Calculations with TPSS in VASP 6.6.1 gave the density of states near the Fermi level, degree of spin polarisation near the Fermi level and maximum atomic spin moment of 7 crystals that contain silicon. The table shows the results. The crystal structures had been relaxed with PBEsol before these calculations. The formula alone gives the mean atomic mass. No calculation is needed for it.

\begin{tabular}{lrrrr}
\hline
crystal & mean atomic mass (u) & DOS within 0.2 eV of the Fermi level (states/eV per atom) & degree of spin polarisation (\%) & max. spin moment of an atom (μB) \\
\hline
Co2Ni2SiGe (P3m1) & 55.99 & 0.697 & 20.0 & 0.36 \\
FeCo3Si4 (R3) & 43.12 & 0.546 & 66.5 & 0.46 \\
MnSi (P2\_13) & 41.51 & 0.528 & 63.7 & 1.03 \\
CoRuSiGe (Pmn2\_1) & 65.18 & 0.509 & 16.4 & 0.53 \\
Co3RuSi4 (R3) & 48.78 & 0.480 & 60.9 & 0.32 \\
CdCoIrSi (P4mm) & 97.91 & 0.389 & 7.1 & 0.54 \\
MnGa2SiO6 (P-6m2) & 31.85 & 0.148 & 4.8 & 4.05 \\
\hline
\end{tabular}

Crystals with a higher degree of spin polarisation near the Fermi level mostly have a higher density of states near the Fermi level as well. MnSi and Co2Ni2SiGe go against this trend. MnSi has the higher degree of spin polarisation near the Fermi level of the two, 63.7 % against 20.0 %. Yet its density of states near the Fermi level is lower: 0.528 states/eV per atom against 0.697 states/eV per atom.